### Calculated formation energy and effective hole mass of crystals of four elements

The table lists the formation energy and effective hole mass of 11 crystals of four elements, calculated with r2SCAN+rVV10 in the unnamed plane-wave code.

```
crystal      structure  formation energy (eV/atom)  hole mass (mₑ)
CaCdSi2O6         C2/c                     −2.8467            2.21
SrMnWO6           P312                     −2.5915            1.83
Mg4Zn2CdO7        C2/m                     −2.3207            1.23
La2ScFeO6          R-3                     −3.3424            1.09
CaZnSn2O4         P4mm                     −1.7779            0.93
ScAlGa2O6        P-6m2                     −2.6790            0.79
MgGe3Sn2O6        Pmm2                     −1.4327            0.77
Sc3AlGaN5          R3m                     −1.6610            0.67
MgZnSn2O4         P4mm                     −1.6621            0.64
Si3Ge2SnC6       P-62m                      0.6637            0.55
Zn5CdTe3Se3       P3m1                     −0.6162            0.33
```

La2ScFeO6 sits at the bottom in formation energy with −3.3424 eV/atom. Si3Ge2SnC6 sits at the top with 0.6637 eV/atom. In most cases, the effective hole mass is smaller where the formation energy is higher.

SrMnWO6 runs against this: its formation energy is higher than that of La2ScFeO6 (−2.5915 eV/atom against −3.3424 eV/atom), yet its effective hole mass is larger (1.83 mₑ against 1.09 mₑ). Mg4Zn2CdO7 and ScAlGa2O6 also go against the tendency. The formation energy of Mg4Zn2CdO7 is higher (−2.3207 eV/atom vs. −2.6790 eV/atom), but its effective hole mass (1.23 mₑ) is larger than that of ScAlGa2O6 (0.79 mₑ). Mean formation energy: −2.3316 eV/atom for the 8 crystals that contain oxygen, −0.5378 eV/atom for the rest.